**Effective hole mass and band gap in a set of crystals of three elements**

We calculated the effective hole mass and band gap of 11 crystals of three elements with MGGAC, using VASP, and the results are collected in the table. For the structures themselves we relied on a previous relaxation with r2SCAN. The mean atomic mass comes straight from the formula and is not an outcome of the calculations.

```
crystal          hole mass (mₑ)  band gap (eV)  mean atomic mass (u)
InMoO4 (Cmmm)              1.53          0.928                    46
GaAgO2 (P3m1)              2.89          1.077                    52
ZnSiN2 (R-3m)              0.69          3.376                    30
ZnGeN2 (R-3m)              0.64          1.754                    42
CuInS2 (P-4m2)             0.45          0.620                    61
Zn4BeSe5 (I-4)             0.38          3.206                    67
TiSnBr6 (Fm-3m)            0.30          1.471                    81
Al5InP6 (P3m1)             0.46          2.163                    36
Zn3Te2S (P3m1)             0.33          1.432                    81
In3AsP2 (Imm2)             0.21          1.471                    80
CaMg3C8 (Immm)             1.44          2.705                    17
```

The effective hole mass spans from 0.21 mₑ for In3AsP2 up to 2.89 mₑ for GaAgO2. The effective hole mass and the mean atomic mass tend to run against each other. Where the effective hole mass is larger, the mean atomic mass is mostly lower. GaAgO2 does not fit this tendency: its effective hole mass is larger than that of ZnSiN2 (2.89 mₑ against 0.69 mₑ), yet its mean atomic mass is higher (52 u against 30 u).